This table collects our PBEsol results for the band gap and ionisation energy of 9 sheets that contain tellurium. We run all calculations in CP2K 2026.2.

```
crystal     band gap (eV)  ionisation energy (eV)
WTeO                 0.55                     3.4
GaIn5Te6             1.53                     5.3
ZnTe                 0.82                     5.0
Sc2PbTe4             0.73                     5.5
SnSb2Te4             0.50                     4.0
BiSbTeSe2            0.83                     5.7
Bi6Te6SeS2           0.88                     5.3
BiSbTe3              0.75                     5.2
Sb2Te3               0.67                     5.0
```

The band gap is largest for GaIn5Te6, at 1.53 eV, and smallest for SnSb2Te4, at 0.50 eV. The band gap tends to rise with the ionisation energy: where the ionisation energy is higher, the band gap is mostly larger too. The tendency does not hold for Sc2PbTe4 and ZnTe. Although Sc2PbTe4 has the higher ionisation energy of the two, 5.5 eV against 5.0 eV, its band gap of 0.73 eV is smaller than the 0.82 eV of ZnTe.